## Calculated density and volume per atom of crystals that contain germanium

Calculated values of density and volume per atom follow for 11 crystals that contain germanium. Method: LDA. Program: the unnamed code. The mean atomic mass comes from the formula, not from the calculations.

| crystal | structure | density (g/cm³) | volume per atom (Å³) | mean atomic mass (u) |
|---|---|---|---|---|
| ZrSiGe2O8 | C2/m | 5.7 | 9.50 | 32.7 |
| Zr3GeO8 | P4/mmm | 6.4 | 10.23 | 39.5 |
| CoGe | P2_13 | 9.4 | 11.59 | 65.8 |
| Zr4Co7Ge6 | Im-3m | 8.8 | 13.51 | 71.4 |
| GeSn5N8 | I-4 | 6.7 | 13.74 | 55.6 |
| Si7Ge3SnC5 | Cm | 4.4 | 14.01 | 37.1 |
| SiGeO4 | P6_3mc | 2.5 | 18.48 | 27.5 |
| LaMnGe | P4/nmm | 7.5 | 19.70 | 88.8 |
| ZnCu2GeSe4 | I-4 | 5.8 | 20.69 | 72.6 |
| GeSn | I-4m2 | 7.2 | 22.02 | 95.7 |
| Ge2SnPbSe4 | P4/mmm | 6.8 | 24.10 | 98.4 |

A higher mean atomic mass tends to go with a higher density, though not in every case. One exception: Ge2SnPbSe4 has a higher mean atomic mass than CoGe, 98.4 u against 65.8 u, but a lower density, 6.8 g/cm³ against 9.4 g/cm³. Volume per atom explains it. For Ge2SnPbSe4 it is 24.10 Å³, for CoGe only 11.59 Å³. Since density is mean atomic mass divided by this volume, Ge2SnPbSe4 ends up less dense even with its heavier atoms. Mean density: 4.2 g/cm³ for the 3 crystals that contain silicon, 7.3 g/cm³ for the rest. CoGe has the highest density in the table, at 9.4 g/cm³, and SiGeO4 the lowest, at 2.5 g/cm³. Zr4Co7Ge6 and ZnCu2GeSe4 have nearly the same mean atomic mass (71.4 u and 72.6 u) but clearly different density: 8.8 g/cm³ against 5.8 g/cm³.